**Distance to the site's neighbours and change in volume per atom in a set of point defects in crystals that contain silicon**

Using PET-OMat-S in UPET, the distance to the site's neighbours and change in volume per atom were calculated for 15 point defects in crystals that contain silicon, and these values make up the table below.

| crystal | crystal structure | defect | mean distance to neighbours (Å) | change in volume (%) |
|---|---|---|---|---|
| MoSi2 | P6_222 | 11.1% V | 2.60 | −0.7 |
| MgSiN2 | Pna2_1 | 6.25% Sb | 2.29 | 1.3 |
| Si7Ge5 | R3 | Sb-doped, cell of 24 atoms | 2.62 | 2.1 |
| Si3Ge | P3m1 | 25% As | 2.46 | 0.0 |
| SiO2 | C2 | 12.5% Ag | 1.98 | −3.0 |
| ThIrSi3 | I4mm | 16.7% Ga, −2% biaxial strain in the (001) plane | 2.57 | 1.2 |
| FeCo2Si | Heusler | Ge-doped, cell of 32 atoms | 2.48 | 0.8 |
| SiGeO4 | Cmmm | 12.5% N, +1% biaxial strain in the (001) plane | 1.88 | 1.1 |
| ZrHfSi2O8 | I-4m2 | Ge-doped, cell of 36 atoms | 1.75 | 1.3 |
| Si | Cmcm | 2.78% Be | 2.25 | −0.8 |
| SiC | P6_3mc | P-doped, cell of 48 atoms | 1.84 | −0.5 |
| Si2GeSn | P-4m2 | 12.5% Mg, +2% biaxial strain in the (001) plane | 2.59 | 0.7 |
| CoNiSi2 | Pmmm | Ir-doped, −3.6% biaxial strain in the (100) plane, cell of 32 atoms | 2.63 | 2.4 |
| ZrTi3Si8 | Amm2 | As-doped, cell of 36 atoms | 2.67 | 0.6 |
| HfTiSi4 | Amm2 | Zr-doped, cell of 54 atoms | 2.80 | 0.1 |

In this table, the distance to the site's neighbours and the change in volume per atom do not seem to be related in any clear way. A useful comparison is between MoSi2 with 11.1% V and Ir-doped CoNiSi2: their distance to the site's neighbours is very similar at 2.60 Å and 2.63 Å, while their change in volume per atom is clearly different at −0.7 % and 2.4 %. The two ends of the range of change in volume per atom are Ir-doped CoNiSi2, with the largest change in volume per atom of 2.4 %, and SiO2 with 12.5% Ag, with the smallest change in volume per atom of −3.0 %.